Shear modulus, longitudinal speed of sound and mean nearest-neighbour distance for a set of crystals of four elements

For 11 crystals of four elements, the shear modulus, longitudinal speed of sound and mean nearest-neighbour distance were calculated with SevenNet-l3i5, using SevenNet, and the results are collected in the following table.

```
crystal     structure  shear modulus (GPa)  longitudinal speed of sound (km/s)  mean nearest-neighbour distance (Å)
Cd2ClOF          Cmme                 6.75                                 3.4                                2.314
Cu2HgSnTe4       Aem2                13.94                                 3.1                                2.657
Hf2Sn2SeS7         Cm                19.68                                 3.5                                2.577
Mg4SiSnO8        P3m1                31.16                                 6.1                                1.878
TiNbV2O8         Pmmm                50.82                                 7.9                                1.976
SiGe2Sn3N8         C2                58.94                                 6.3                                1.861
TiTaWSi6           P2                63.64                                 5.9                                2.548
LiTa2AgO6         R32                70.75                                 5.4                                2.051
KLaZr2O6       P4/mmm                77.46                                 7.0                                2.250
Hf2TiVO8          P-1                90.17                                 6.9                                1.982
ZrNb3C2N2       P-3m1               142.94                                 7.9                                2.247
```

Crystals with a higher longitudinal speed of sound tend, on the whole, to have a higher shear modulus as well. One departure concerns TiNbV2O8 and LiTa2AgO6. With a longitudinal speed of sound of 7.9 km/s, TiNbV2O8 exceeds LiTa2AgO6 (5.4 km/s), while its shear modulus, at 50.82 GPa, is lower than that of LiTa2AgO6, at 70.75 GPa. A mean longitudinal speed of sound of 4.8 km/s is found for the 4 crystals that contain tin, as against 6.3 km/s for the rest of the table. Whether all of these crystals can actually be made is not something calculations of this kind reveal, and several exist only on paper.